# Change in volume per atom and density of states near the Fermi level across point defects in crystals that contain oxygen

Here we have 7 point defects in crystals that contain oxygen, and the table gives their change in volume per atom and density of states near the Fermi level as we calculate them with PBE+D3(BJ) in VASP.

| crystal | crystal structure | defect | change in volume (%) | DOS within 0.4 eV of the Fermi level (states/eV per atom) |
|---|---|---|---|---|
| CuSnO2 | P4mm | In-doped, cell of 32 atoms | 4.4 | 0.3 |
| CdSn5O6 | Pm | 16.7% N | -1.5 | 0.2 |
| SnO | P4/nmm | 6.25% N, +1.6% biaxial strain in the (001) plane | -0.3 | 0.1 |
| PtIrO4 | P-3m1 | 25% Cl, −1.6% biaxial strain in the (0001) plane | 11.8 | 0.9 |
| GaAgSO | Pmm2 | 25% Cl | 1.4 | 0.1 |
| Sr2CuBr2O2 | I4/mmm | S-doped, cell of 35 atoms | -1.5 | 0.2 |
| PtRhO4 | P3m1 | P-doped, cell of 24 atoms | 2.0 | 0.5 |

If we compare any two crystals, the one with the larger change in volume per atom most often has the higher density of states near the Fermi level as well. Not every pair follows it. GaAgSO with 25% Cl has a change in volume per atom of 1.4 % and CdSn5O6 with 16.7% N one of -1.5 %, but the density of states near the Fermi level of GaAgSO with 25% Cl is 0.1 states/eV per atom, which is lower than the 0.2 states/eV per atom of CdSn5O6 with 16.7% N.